# Table of change in volume per atom, distance to the site's neighbours and substitution energy for chlorine-doped crystals

The following data cover 20 chlorine-doped crystals. Their change in volume per atom, distance to the site's neighbours and substitution energy were calculated with PET-OMat-S+D3(BJ), using UPET 0.3.1.

```
crystal	crystal structure	defect	change in volume (%)	mean distance to neighbours (Å)	substitution energy (eV)
C	diamond	Cl-doped, cell of 54 atoms	2.41	1.79	9.38
MgCd2S3	P3m1	Cl-doped, cell of 24 atoms	1.88	2.72	0.35
Ga2In2Se3S	P3m1	Cl-doped, cell of 32 atoms	1.75	2.63	0.16
Sb2Te2S	R3m	Cl-doped, cell of 35 atoms	1.64	2.99	-0.86
Sb4Te3Se3	P-1	Cl-doped, cell of 30 atoms	1.04	3.14	-0.71
CdS	wurtzite	Cl-doped, cell of 36 atoms	0.84	2.77	-0.10
CdSe	zinc blende	Cl-doped, cell of 32 atoms	0.64	2.81	-0.39
BiSb3Te5Se	R3m	Cl-doped, cell of 40 atoms	0.60	2.93	-0.69
GaSe	R3m	Cl-doped, −1% biaxial strain in the (0001) plane, cell of 28 atoms	0.51	2.55	-0.20
BiSbTeSe2	Cm	Cl-doped, cell of 30 atoms	0.46	2.92	-0.74
Bi3Te2Se	P3m1	Cl-doped, cell of 36 atoms	0.44	2.97	-0.64
WMoSe2S2	P3m1	Cl-doped, −1.5% biaxial strain in the (0001) plane, cell of 24 atoms	0.38	2.46	0.49
Hf2Sn2Se5S3	Pm	Cl-doped, cell of 24 atoms	0.30	2.75	-1.40
W2Mo2TeS7	P3m1	Cl-doped, cell of 36 atoms	0.20	2.51	0.75
Mo2SeS3	P-3m1	Cl-doped, cell of 36 atoms	0.16	2.47	0.45
W3MoSe8	Pmm2	Cl-doped, cell of 24 atoms	-0.33	2.48	0.29
TiSn2Se5S	P3m1	Cl-doped, cell of 36 atoms	-0.47	2.76	-0.96
W2SeS3	P3m1	Cl-doped, cell of 24 atoms	-0.62	2.47	0.18
ZrSeS	P3m1	Cl-doped, cell of 27 atoms	-0.88	2.70	-1.21
ZrHf2SeS5	P3m1	Cl-doped, cell of 36 atoms	-1.01	2.64	-0.98
```

Where the distance to the site's neighbours is larger, the substitution energy is generally lower. Cl-doped Bi3Te2Se is an exception: its distance to the site's neighbours is larger than that of Cl-doped ZrSeS (2.97 Å against 2.70 Å), yet its substitution energy is higher (-0.64 eV against -1.21 eV). Of the crystals listed, Cl-doped Sb4Te3Se3 has the largest distance to the site's neighbours (3.14 Å) and Cl-doped C the smallest distance to the site's neighbours (1.79 Å). Each defect is neutral. Its energy is given for exchange of atoms with the pure elements.